Computed mean nearest-neighbour distance and formation energy for crystals of space group C2/m

We calculated the mean nearest-neighbour distance and formation energy of 16 crystals of space group C2/m with PBEsol in the unnamed plane-wave code. The table collects the results. The mean atomic mass follows from the formula and is not a calculated result.

<table>
<tr><th>crystal</th><th>mean atomic mass (u)</th><th>mean nearest-neighbour distance (Å)</th><th>formation energy (eV/atom)</th></tr>
<tr><td>TiAl5</td><td>30.46</td><td>2.78</td><td>-0.1471</td></tr>
<tr><td>Al3Cu</td><td>36.12</td><td>2.65</td><td>-0.0518</td></tr>
<tr><td>YS2</td><td>51.01</td><td>2.49</td><td>-1.8221</td></tr>
<tr><td>Co4Pd</td><td>68.43</td><td>2.43</td><td>0.0699</td></tr>
<tr><td>VMoSn2S8</td><td>53.40</td><td>2.39</td><td>-0.5428</td></tr>
<tr><td>Y3Sc2InN6</td><td>46.29</td><td>2.28</td><td>-1.5201</td></tr>
<tr><td>HfTi3N4</td><td>47.26</td><td>2.10</td><td>-1.8929</td></tr>
<tr><td>NaAl3Ag2O6</td><td>34.64</td><td>2.07</td><td>-2.0906</td></tr>
<tr><td>ZrTi2Mo2N5</td><td>44.89</td><td>2.07</td><td>-1.2858</td></tr>
<tr><td>ZrHfGe2O8</td><td>45.25</td><td>1.93</td><td>-2.3945</td></tr>
<tr><td>LiGaCo2O4</td><td>32.32</td><td>1.93</td><td>-1.1158</td></tr>
<tr><td>Ti3VO8</td><td>26.88</td><td>1.92</td><td>-2.9196</td></tr>
<tr><td>Al4SnO8</td><td>27.28</td><td>1.83</td><td>-2.7392</td></tr>
<tr><td>Al2O3</td><td>20.39</td><td>1.79</td><td>-3.0612</td></tr>
<tr><td>HfSiO4</td><td>45.10</td><td>1.75</td><td>-3.0587</td></tr>
<tr><td>Lu2C2O7</td><td>44.18</td><td>1.52</td><td>-2.2037</td></tr>
</table>

As a tendency, a larger mean nearest-neighbour distance is found together with a higher formation energy. Compared with HfTi3N4, LiGaCo2O4 has the higher formation energy (-1.1158 eV/atom against -1.8929 eV/atom), yet its mean nearest-neighbour distance is smaller, at 1.93 Å against 2.10 Å. Lu2C2O7 and Ti3VO8 also run counter to the trend, with formation energy values of -2.2037 eV/atom and -2.9196 eV/atom but mean nearest-neighbour distance values of 1.52 Å and 1.92 Å, respectively, i.e., a higher formation energy but a smaller mean nearest-neighbour distance for Lu2C2O7. Averaged over the 8 crystals that contain oxygen, the formation energy is -2.4479 eV/atom. The remaining crystals average -0.8991 eV/atom. Of all entries, Co4Pd has the highest formation energy and Al2O3 the lowest formation energy, with 0.0699 eV/atom and -3.0612 eV/atom.